**Calculated band gap and volume per atom for crystals of space group Pmn2_1 that contain sulfur**

The table below lists the band gap and volume per atom of 12 crystals of space group Pmn2_1 that contain sulfur, all calculated with PBE in GPAW.

```
crystal	band gap (eV)	volume per atom (Å³)
NbVS5	0.67	30.80
Sn2SeS	0.67	26.98
OsSnS	0.52	18.47
Co2CS	0.00	11.12
CoSbS	0.00	17.21
Li2CdSnS4	1.92	23.39
CdSO4	3.07	13.02
CdHgS2	0.29	26.48
Cu3AsS4	0.00	18.84
CuAgAs2S2	0.00	22.00
Li2ZnSnS4	1.83	21.90
Al4SiGeS10	1.94	21.91
```

Comparing the volume per atom with the band gap across the table, there is no clear pattern. Split the table by whether the crystals contain cadmium: the 3 that do average 1.76 eV in band gap, the others 0.63 eV.